The following table holds results for 10 crystals that contain nickel, namely their density, volume per atom and Poisson's ratio. These were computed with MACE-MPA-0 in MACE. Unlike the other columns, the mean atomic mass needs no calculation, since it is fixed by the formula alone.

```
crystal                mean atomic mass (u)  density (g/cm³)  volume per atom (Å³)  Poisson's ratio
Ni2PdPt (Cmmm)                        104.7             13.1                13.289            0.324
Ni2Au (Immm)                          104.8             13.1                13.327            0.355
NiPd2RuSi4 (Pm)                        60.6              7.3                13.850            0.308
NiPtRu2Si3Ge (Pm)                      76.6              9.0                14.116            0.299
HfCoNiSi2 (C2/m)                       70.5              8.6                13.561            0.285
InNiSb (half-Heusler)                  98.4              7.8                20.878            0.329
FeNi2Pt (Pmmm)                         92.1             12.2                12.558            0.325
Ga2Ni3Sn2 (Cm)                         79.0              8.0                16.473            0.323
Sc2Ni3S2 (R-3m)                        47.2              5.2                15.110            0.287
MnNi6Pd5 (P4/mmm)                      78.3              9.9                13.089            0.322
```

Looking at the Poisson's ratio column, Ni2Au comes out on top with 0.355 and HfCoNiSi2 at the bottom with 0.285. Across most of the table, the crystals with a higher mean atomic mass are also the ones with a higher Poisson's ratio. One exception is Ni2PdPt compared with InNiSb: its mean atomic mass is higher, 104.7 u against 98.4 u, but its Poisson's ratio of 0.324 is lower than the 0.329 of InNiSb. Among the crystals, 3 contain silicon. Their mean Poisson's ratio is 0.297, compared with 0.324 for the remaining ones.